## Calculated bulk modulus, elastic constant C11, lattice parameter a and effective electron mass of crystals of space group P-42m

This table covers 7 crystals of space group P-42m. For each, it gives the bulk modulus, elastic constant C11, lattice parameter a and effective electron mass, calculated with PBEsol in the unnamed plane-wave code.

```
crystal,bulk modulus (GPa),C11 (GPa),a (Å),electron mass (mₑ)
LiTaCu2S4,26.4,92,5.44,1.1
LiTaCu2Se4,23.1,73,5.59,0.9
LiTaCu2Te4,20.2,55,5.84,0.9
ScAl2InN4,167.6,214,4.59,0.3
Al2CdTe4,33.5,50,5.95,0.3
Sc2Ga5InN8,166.9,217,4.63,0.2
YAl2InN4,155.4,197,4.68,0.2
```

The bulk modulus is highest for ScAl2InN4, at 167.6 GPa, and lowest for LiTaCu2Te4, at 20.2 GPa. Lattice parameter a and bulk modulus mostly run in opposite directions. A larger lattice parameter a usually comes with a lower bulk modulus. Al2CdTe4 and LiTaCu2Se4 go against this trend. The lattice parameter a of Al2CdTe4 is larger (5.95 Å against 5.59 Å). Yet its bulk modulus is higher: 33.5 GPa against 23.1 GPa. The 3 crystals that contain indium have a mean bulk modulus of 163.3 GPa. The others have a mean of 25.8 GPa. Consider LiTaCu2S4 26.4 GPa, LiTaCu2Se4 23.1 GPa, LiTaCu2Te4 20.2 GPa. Here one element is replaced by the next one down its group. Each step lowers the bulk modulus.